**Calculated density and volume per atom for crystals of space group P6_3/mcm**

Calculations with PBE in VASP 6.6.1 supplied the density and volume per atom for the 10 crystals of space group P6_3/mcm listed here. As a rule, PBE slightly overestimates volumes, which leads to densities a little below the measured values.

```
crystal   density (g/cm³)  volume per atom (Å³)
Ba3C                  3.6                48.319
La5AgPb3              8.0                32.744
Ta3SnTe6              8.0                29.752
Ta3SnSe6              7.7                24.365
Zr5Bi3P               9.1                22.485
Ta3SnS6               6.6                21.471
Ta3SnO6               8.7                14.453
Ti3V2Si3              4.7                14.413
Li2AgF3               4.4                11.239
Ta5N6                13.3                11.200
```

The density ranges from 3.6 g/cm³ for Ba3C to 13.3 g/cm³ for Ta5N6. Within this set, volume per atom and density vary without an evident link. To obtain the density, one divides the mean atomic mass by the volume per atom. When these are expressed in u and Å³ respectively, the quotient multiplied by 1.6605 gives g/cm³. Li2AgF3 and Ta5N6 have nearly the same volume per atom, 11.239 Å³ and 11.200 Å³, but clearly different densities: 4.4 g/cm³ and 13.3 g/cm³.